### Worked example: lattice parameter c, band gap, electronic permittivity and density for crystals of space group C222 that contain oxygen

The lattice parameter c, band gap, electronic permittivity and density of 7 crystals of space group C222 that contain oxygen are given below. These values come from calculations with PBEsol in VASP.

```
crystal    c (Å)  band gap (eV)  electronic relative permittivity  density (g/cm³)
TiC2O6      5.37           2.75                              3.92             2.73
Ge3SnO8     5.38           1.73                              4.13             5.69
Sc2TaNbO8   5.55           2.33                              5.04             5.20
TiSi2O6     5.82           4.21                              2.77             2.34
La4Te2SO3   5.97           1.85                              7.67             6.29
TiGe2O6     6.05           4.10                              2.96             3.02
TiSn2O6     6.47           2.89                              2.99             3.22
```

For La4Te2SO3 the electronic permittivity is 7.67, the highest value in the table. For TiSi2O6 it is 2.77, the lowest value. A tendency appears when we sort by the electronic permittivity. As the electronic permittivity becomes higher, the band gap mostly becomes smaller. Sc2TaNbO8 and Ge3SnO8 run against this tendency. Although Sc2TaNbO8 has the higher electronic permittivity (5.04, compared with 4.13 for Ge3SnO8), its band gap of 2.33 eV is larger than the 1.73 eV of Ge3SnO8. Two crystals can match in the electronic permittivity and still differ in the band gap. For TiGe2O6 and TiSn2O6 the electronic permittivities are 2.96 and 2.99. The band gaps are 4.10 eV and 2.89 eV. Some crystals here contain titanium, namely 4 of them. Their electronic permittivity averages 3.16. The rest average 5.61.